Results table: distance to the site's neighbours and maximum gap near the Fermi level of point defects in crystals that contain phosphorus

Below are 8 point defects in crystals that contain phosphorus with their distance to the site's neighbours and maximum gap near the Fermi level, as calculated using Quantum ESPRESSO with PBEsol.

| crystal | crystal structure | defect | mean distance to neighbours (Å) | max. gap near the Fermi level (eV) |
|---|---|---|---|---|
| GaInAsP | Pmm2 | C-doped, cell of 32 atoms | 2.11 | 0.2 |
| AlInP2 | R3m | 25% Sn | 2.59 | 0.3 |
| ZnPdP4 | Pc | Cu-doped, cell of 24 atoms | 2.52 | 0.5 |
| P | – | 5.56% Sb, sheet | 2.54 | 1.5 |
| GaP | I-4m2 | 6.25% Zn, +1.5% biaxial strain in the (001) plane | 2.35 | 1.2 |
| B3As2P | Imm2 | Ge-doped, cell of 30 atoms | 2.07 | 0.9 |
| BP | zinc blende | Cd-doped, cell of 54 atoms | 2.30 | 0.5 |
| AlGa5P6 | P3m1 | In-doped, cell of 36 atoms | 2.51 | 1.3 |

At the top of the distance to the site's neighbours range sits AlInP2 with 25% Sn with 2.59 Å. At the bottom is Ge-doped B3As2P with 2.07 Å. In this set, knowing the maximum gap near the Fermi level of a crystal says little about its distance to the site's neighbours.